For 6 crystals that contain phosphorus, the Fermi velocity, maximum atomic spin moment and density of states near the Fermi level were computed with PW91 using VASP, and the results are given in the table. The calculations start from structures previously relaxed with PBE. No calculation is involved in the mean atomic mass, which is obtained from the formula of each crystal.

```
crystal	structure	mean atomic mass (u)	mean Fermi velocity (×10⁵ m/s)	max. spin moment of an atom (μB)	DOS within 0.2 eV of the Fermi level (states/eV per atom)
Fe2SbP	P-6m2	66.1	3.0	0.818	0.94
Fe2BiP	P-6m2	87.9	1.9	1.078	1.24
Fe2GeP	P-6m2	53.8	3.3	1.257	0.67
VMnP2	P-3m1	42.0	2.4	1.684	0.77
NbMnP2	P-3m1	52.4	3.0	1.940	0.60
TaMnP2	P-3m1	74.5	3.2	1.979	0.55
```

The largest maximum atomic spin moment belongs to TaMnP2 (1.979 μB), the smallest to Fe2SbP (0.818 μB). As a rule, though with some exceptions, the maximum atomic spin moment is smaller for crystals whose density of states near the Fermi level is higher. Against this tendency, the maximum atomic spin moment of Fe2BiP is larger than that of Fe2SbP, 1.078 μB as opposed to 0.818 μB, even though Fe2BiP has the higher density of states near the Fermi level of the two (1.24 states/eV per atom as opposed to 0.94 states/eV per atom). The 3 crystals that contain manganese have a mean maximum atomic spin moment of 1.868 μB, compared with 1.051 μB for the rest.